Table of mean nearest-neighbour distance and density for crystals with the half-Heusler structure

The table below lists the mean nearest-neighbour distance and density of 18 crystals with the half-Heusler structure, all calculated with PBEsol in GPAW.

```
crystal,mean nearest-neighbour distance (Å),density (g/cm³)
LiMgP,2.5895,1.9
CaHF,2.3374,2.5
CaMgSi,2.8954,2.1
CdAuSb,2.8357,10.2
YOF,2.3086,5.4
TiPdSi,2.5182,6.2
CdAgSb,2.8314,8.1
GaCuPt,2.4742,11.7
NiGeAs,2.4864,7.2
MgNiBi,2.6729,8.2
KZnAs,2.8984,4.0
MgNiSb,2.5999,6.3
AlInPd,2.6585,7.1
CdCuSb,2.7081,8.1
YPtSb,2.8248,9.7
YAuSn,2.8729,9.2
LuPdBi,2.8394,11.6
ZrPdSi,2.6128,6.8
```

There is no clear trend linking mean nearest-neighbour distance to density among these crystals. Here one element moves down its group (CdCuSb 2.7081 Å, CdAgSb 2.8314 Å, CdAuSb 2.8357 Å), and the mean nearest-neighbour distance keeps rising.